### Crystals that contain palladium, with calculated net spin moment per atom, density of states near the Fermi level and degree of spin polarisation near the Fermi level

Listed below are 21 crystals that contain palladium with their net spin moment per atom, density of states near the Fermi level and degree of spin polarisation near the Fermi level, as calculated with LAK in VASP. Before these calculations, all structures had been relaxed using PBEsol.

```
crystal             net moment per atom (μB)  DOS within 0.2 eV of the Fermi level (states/eV per atom)  degree of spin polarisation (%)
VPdPtSi (Pmc2_1)                       0.586                                                       0.44                                5
Ni2PdPt (Cmmm)                         0.641                                                       0.94                               70
MnPdTe2 (P-3m1)                        0.907                                                       0.45                               22
MnCoPdPt5 (Pmm2)                       0.961                                                       0.59                                8
Co3Ni2Pd3 (Pmm2)                       1.059                                                       0.72                               68
Co3PdPt3 (R3)                          1.069                                                       0.56                               56
FeNiPdPt (R3m)                         1.081                                                       0.83                               65
Fe2Ni3Pd3 (Pm)                         1.162                                                       0.65                               62
Fe2Pd3Pt3 (P4mm)                       1.175                                                       0.53                               49
MnCoNi5Pd (Pmm2)                       1.205                                                       0.74                               62
Co2PdPt (Pmmm)                         1.212                                                       0.70                               62
Fe2Ni2Pd3Pt (Amm2)                     1.217                                                       0.54                               58
FeNiPdRh (Pmmm)                        1.339                                                       0.40                               29
FeCoCuPd (Pmmm)                        1.341                                                       0.51                               58
Fe2CoNi2Pd3 (Amm2)                     1.364                                                       0.43                               49
Fe2Co3Pd3 (P-4m2)                      1.575                                                       0.49                               55
Fe2PdPt (C2/m)                         1.665                                                       0.70                               65
FePd (P4/mmm)                          1.711                                                       0.53                               55
MnFe3Pd2Pt2 (Pmmm)                     1.839                                                       0.64                               52
Fe3Pd (Cmmm)                           2.241                                                       0.72                               66
GdPd (Cmcm)                            3.772                                                       0.57                               10
```

No crystal in the table exceeded Ni2PdPt in density of states near the Fermi level, which came to 0.94 states/eV per atom, and none fell below FeNiPdRh, at 0.40 states/eV per atom. The crystals with the higher density of states near the Fermi level generally also had the higher degree of spin polarisation near the Fermi level.

Compared with Fe2Co3Pd3, MnCoPdPt5 had a higher density of states near the Fermi level, 0.59 states/eV per atom against 0.49 states/eV per atom, but a lower degree of spin polarisation near the Fermi level, 8 % against 55 %, contrary to the tendency. Co3PdPt3 and GdPd had nearly the same density of states near the Fermi level, 0.56 states/eV per atom and 0.57 states/eV per atom, but clearly different values of degree of spin polarisation near the Fermi level, 56 % and 10 %.